This table covers 15 crystals with the Heusler structure. For each it gives transverse speed of sound, density and Young's modulus, as calculated with PBEsol using VASP.

```
crystal,transverse speed of sound (km/s),density (g/cm³),Young's modulus (GPa)
MnAlFe2,4.499,7.3,365.69
TaGaRu2,3.140,13.1,332.83
Mn2ReSi,3.159,11.6,308.84
Al2CoRu,4.072,7.2,301.37
MnCo2Ge,3.392,9.0,270.15
MnRu2Sn,3.027,10.7,257.21
TiTaRu2,2.582,12.1,218.52
TaInNi2,2.241,12.1,165.10
ScGaNi2,2.734,7.3,145.29
LiIn2Ir,2.026,10.6,116.64
LiIn2Pd,1.969,8.2,84.84
TiTaNb2,1.653,10.0,77.75
Y2TlAg,1.878,8.2,76.65
Ca2AgSb,2.352,5.0,68.95
LaTlHg2,1.094,12.1,40.18
```

No clear link between transverse speed of sound and density appears in these data. At 13.1 g/cm³, the density of TaGaRu2 is the highest here. The density of Ca2AgSb, 5.0 g/cm³, is the lowest.